## Computed maximum atomic spin moment and gap between filled and empty levels across point defects in crystals that contain chlorine

Calculated maximum atomic spin moment and gap between filled and empty levels for 7 point defects in crystals that contain chlorine (PBE+D3(BJ), SIESTA). Structures were relaxed beforehand with PBEsol.

```
crystal	crystal structure	defect	max. spin moment of an atom (μB)	gap between filled and empty levels (eV)
Ba2BrClF2	P4mm	O-doped, cell of 24 atoms	1.0	1.2
Cs2BrCl	P4/mmm	S-doped, +1.2% biaxial strain in the (001) plane, cell of 32 atoms	0.9	0.0
AlH6ClO4	C2/c	S-doped, cell of 48 atoms	0.8	0.6
K4Br3Cl	Im-3m	S-doped, cell of 32 atoms	0.8	0.0
Sr2H2BrCl	P4mm	Se-doped, cell of 24 atoms	0.5	0.0
Mg2NCl	R-3m	Mg vacancy, cell of 27 atoms	0.5	0.2
CsCl	CsCl type	F interstitial, cell of 33 atoms	0.4	0.7
```

- Of all entries, O-doped Ba2BrClF2 shows the largest maximum atomic spin moment (1.0 μB) and the F interstitial in CsCl the smallest (0.4 μB).
- The gap between filled and empty levels does not follow the maximum atomic spin moment in any obvious way across these crystals.
- Averaged over the 4 crystals that contain bromine, the maximum atomic spin moment is 0.8 μB. The remaining crystals average 0.6 μB.